**Maximum shift of a host atom and outward shift of the neighbours in a set of vanadium vacancies in crystals that contain carbon**

Below are the maximum shift of a host atom and outward shift of the neighbours of 7 vanadium vacancies in crystals that contain carbon. They were calculated with PBEsol. The program was Quantum ESPRESSO.

```
crystal   crystal structure                                     defect  max. shift of a host atom (Å)  mean outward shift of neighbours (Å)
VMnC2                 P-6m2                V vacancy, cell of 35 atoms                           0.06                                 0.054
VAlC2                P6_3mc                V vacancy, cell of 31 atoms                           0.46                                 0.228
V2C               CdI2 type                V vacancy, cell of 26 atoms                           0.04                                 0.030
NbVC                   P3m1                V vacancy, cell of 26 atoms                           0.07                                 0.060
Ta2NbVC4               Pmm2                V vacancy, cell of 31 atoms                           0.11                                 0.043
VSiC2                  P3m1  V vacancy (site 1 of 2), cell of 31 atoms                           0.14                                 0.083
V2AlC              P6_3/mmc                V vacancy, cell of 31 atoms                           0.05                                -0.018
```

The table shows a tendency. The outward shift of the neighbours mostly grows with the maximum shift of a host atom. The V vacancy in Ta2NbVC4 and the V vacancy in VMnC2 form an exception. The V vacancy in Ta2NbVC4 has the larger maximum shift of a host atom of the two, with 0.11 Å against 0.06 Å. Its outward shift of the neighbours, however, is smaller, with 0.043 Å against 0.054 Å. Among these crystals, the maximum shift of a host atom is largest for the V vacancy in VAlC2 (0.46 Å). It is smallest for the V vacancy in V2C (0.04 Å).